Listed here are 8 sheets that contain bismuth and their minimum direct gap, ionisation energy and electron affinity, each value calculated by VASP with PBE+D3. Relaxation of the structures was done earlier, with PBE+D3(BJ).

```
crystal                      form  minimum direct gap (eV)  ionisation energy (eV)  electron affinity (eV)
Bi4Te3S3             single layer                     0.77                     5.5                    4.96
Bi4BrCl3O4           single layer                     2.72                     7.4                    4.69
BiSbTe2Se                3 layers                     0.32                     4.8                    4.54
Bi2Te2Se     parallel, Te over Bi                     0.69                     5.1                    4.50
Bi2Te3                   2 layers                     0.59                     5.0                    4.42
BiSb3Te4Se2              2 layers                     0.46                     4.8                    4.37
Bi3SbTe6             single layer                     1.17                     5.2                    4.25
BiSbTe3              single layer                     1.04                     5.1                    4.24
```

Crystals with a larger minimum direct gap mostly have a higher ionisation energy, with some exceptions. Bi3SbTe6 and Bi4Te3S3 go against this: Bi3SbTe6 has the larger minimum direct gap (1.17 eV against 0.77 eV) but the lower ionisation energy (5.2 eV against 5.5 eV). Minimum direct gap is largest for Bi4BrCl3O4 (2.72 eV) and smallest for BiSbTe2Se (0.32 eV). The 3 crystals that contain selenium have a mean minimum direct gap of 0.49 eV, the rest 1.26 eV.